The table lists the ionisation energy, electron affinity and band gap of 8 films that contain gallium. The values were calculated with PBE+D3(BJ) in VASP. All structures were first relaxed with r2SCAN. The values were then calculated on these structures.

| crystal | crystal structure | film | ionisation energy (eV) | electron affinity (eV) | band gap (eV) |
|---|---|---|---|---|---|
| GaAs(11-20) | wurtzite | 4.1 Å | 5.49 | 3.685 | 1.8 |
| Ga2BAs3(11-20) | P3m1 | 3.9 Å | 5.42 | 3.751 | 1.7 |
| Al4GaSb5(11-20) | R3m | 8.7 Å | 4.80 | 4.044 | 0.8 |
| AlGa2InSb4(11-20) | R3m | 11.0 Å | 4.59 | 4.002 | 0.6 |
| AlGaIn4As6(010) | Cm | 18.9 Å | 4.80 | 4.283 | 0.5 |
| AlGa2Sb2As(100) | Imm2 | 8.6 Å | 4.64 | 4.135 | 0.5 |
| AlGaInAs3(11-20) | P3m1 | 6.2 Å | 5.13 | 4.678 | 0.4 |
| GaInAs2(11-20) | R3m | 6.2 Å | 4.97 | 4.559 | 0.4 |

Averaged over the 5 crystals that contain aluminium, the band gap is 0.6 eV. Averaged over the others, it is 1.3 eV. The table shows a tendency. The larger the electron affinity, the smaller the band gap, in most cases. Al4GaSb5(11-20) and AlGa2InSb4(11-20) are an exception. Al4GaSb5(11-20) has the larger electron affinity (4.044 eV against 4.002 eV). Yet its band gap is larger, at 0.8 eV against 0.6 eV.